Using PBEsol as implemented in GPAW, we computed the surface energy and density of states near the Fermi level of 13 films with (001) faces, and the table shows them side by side.

| crystal | crystal structure | film | surface energy (J/m²) | DOS within 0.2 eV of the Fermi level (states/eV per atom) |
|---|---|---|---|---|
| SbTe2I(001) | Pmma | 17.0 Å | 0.182 | 0.253 |
| Zr2HfN3(001) | I4/mmm | 20.4 Å | 1.658 | 0.332 |
| Al2Cu(001) | P2/m | 19.7 Å | 1.083 | 0.339 |
| NbC(001) | rock salt | 4.4 Å | 1.828 | 0.351 |
| NiSi(001) | Pmmn | 14.0 Å | 2.144 | 0.407 |
| Al9Pt2(001) | P2_1/c | 4.4 Å | 1.476 | 0.468 |
| CaAg(001) | Cmcm | 13.7 Å | 0.767 | 0.623 |
| CoWP(001) | Pnma | 10.0 Å | 2.805 | 0.644 |
| CoRuSiGe(001) | P2_1 | 4.7 Å | 2.057 | 0.919 |
| Al4Co3(001) | C2/m | 13.5 Å | 1.878 | 0.994 |
| CrFeSi2(001) | P2_1 | 4.5 Å | 2.442 | 1.015 |
| Fe3Ni2(001) | Immm | 6.6 Å | 2.576 | 1.028 |
| TiAu2(001) | I4/mmm | 8.5 Å | 1.896 | 1.149 |

Of all the crystals listed, TiAu2(001) has the highest density of states near the Fermi level (1.149 states/eV per atom) and SbTe2I(001) the lowest density of states near the Fermi level (0.253 states/eV per atom). In most rows, surface energy and density of states near the Fermi level move together: a higher surface energy usually comes with a higher density of states near the Fermi level. One pair that goes against it is CoWP(001) and TiAu2(001). Although CoWP(001) has the higher surface energy, 2.805 J/m² compared with 1.896 J/m², its density of states near the Fermi level of 0.644 states/eV per atom is lower than the 1.149 states/eV per atom of TiAu2(001).